# Calculated band gaps for crystals that contain zinc

For 8 crystals that contain zinc I give here the band gaps. The values come from my own calculations with optB88-vdW, run in SIESTA. Before these calculations I relaxed the crystal structures with a different method, LDA. Of the quantities listed, only the mean atomic mass is not a calculated value, because it is given by the formula.

| crystal | structure | mean atomic mass (u) | band gap (eV) |
|---|---|---|---|
| NaZn2In2 | I4/mmm | 77 | 0.0 |
| NaZn2Ga2 | I4/mmm | 59 | 0.0 |
| ZnIn2O4 | spinel | 51 | 1.5 |
| NaZn2Al2 | I4/mmm | 42 | 0.0 |
| NaMg2Zn2 | I4/mmm | 40 | 0.0 |
| ZnGa2O4 | spinel | 38 | 2.8 |
| Sc2ZnO4 | spinel | 31 | 3.2 |
| ZnAl2O4 | spinel | 26 | 4.5 |

Where one crystal has a higher mean atomic mass than another, its band gap is usually smaller. The band gap of ZnIn2O4 is larger than that of NaMg2Zn2 (1.5 eV against 0.0 eV), even though ZnIn2O4 has the higher mean atomic mass (51 u against 40 u). The 4 crystals that contain oxygen have a mean band gap of 3.0 eV. The others average 0.0 eV. In the series ZnAl2O4 4.5 eV, ZnGa2O4 2.8 eV, ZnIn2O4 1.5 eV a single element is replaced by the next one down its group each time, and each replacement lowers the band gap.